**Calculated density, formation energy and mean nearest-neighbour distance of crystals that contain bismuth**

Calculated values (r2SCAN, VASP 6.6.1) of the density, formation energy and mean nearest-neighbour distance are tabulated for 15 crystals that contain bismuth. Unlike the other columns, the mean atomic mass is fixed by the formula.

<table>
<tr><th>crystal</th><th>structure</th><th>density (g/cm³)</th><th>formation energy (eV/atom)</th><th>mean nearest-neighbour distance (Å)</th><th>mean atomic mass (u)</th></tr>
<tr><td>InPd6BBi</td><td>P-6</td><td>11.3</td><td>-0.2898</td><td>2.5222</td><td>108.13</td></tr>
<tr><td>InCu3AuBi</td><td>P-6m2</td><td>10.8</td><td>0.2323</td><td>2.6035</td><td>118.57</td></tr>
<tr><td>Ni2BiAs</td><td>P-6m2</td><td>10.0</td><td>-0.0852</td><td>2.4804</td><td>100.32</td></tr>
<tr><td>Ag3Bi2SbO6</td><td>P-3m1</td><td>8.8</td><td>-0.6524</td><td>2.4315</td><td>79.94</td></tr>
<tr><td>TiAlBi2O6</td><td>R3</td><td>8.3</td><td>-2.2400</td><td>1.9929</td><td>58.88</td></tr>
<tr><td>ZnCdBi4O12</td><td>Pm</td><td>8.1</td><td>-0.9353</td><td>2.1019</td><td>66.98</td></tr>
<tr><td>Ba2NbBiO6</td><td>Amm2</td><td>6.6</td><td>-2.6501</td><td>2.1449</td><td>67.25</td></tr>
<tr><td>NbBiTe4</td><td>Imma</td><td>6.5</td><td>-0.2957</td><td>2.8619</td><td>135.38</td></tr>
<tr><td>Sr2NbBiO6</td><td>I4/m</td><td>6.4</td><td>-2.7058</td><td>2.1465</td><td>57.31</td></tr>
<tr><td>BiP</td><td>wurtzite</td><td>6.3</td><td>0.2480</td><td>2.6941</td><td>119.98</td></tr>
<tr><td>B6Bi</td><td>R-3m</td><td>6.0</td><td>0.1647</td><td>1.8228</td><td>39.12</td></tr>
<tr><td>KNaNbBiO6</td><td>F-43m</td><td>5.7</td><td>-1.9984</td><td>2.1630</td><td>46.00</td></tr>
<tr><td>GaIn2BiP2</td><td>P3m1</td><td>5.7</td><td>-0.2394</td><td>2.5200</td><td>95.05</td></tr>
<tr><td>CaMg2BiN</td><td>P4/mmm</td><td>5.4</td><td>-0.8191</td><td>2.4442</td><td>62.34</td></tr>
<tr><td>Cs3BiAs2F18</td><td>P-3</td><td>4.4</td><td>-2.5770</td><td>1.9881</td><td>45.81</td></tr>
</table>

The mean atomic mass and the mean nearest-neighbour distance tend to increase together. Against the tendency, the mean nearest-neighbour distance of ZnCdBi4O12 is smaller than that of KNaNbBiO6 (2.1019 Å against 2.1630 Å), although ZnCdBi4O12 has the higher mean atomic mass (66.98 u against 46.00 u). The mean nearest-neighbour distance ranges from 1.8228 Å for B6Bi to 2.8619 Å for NbBiTe4.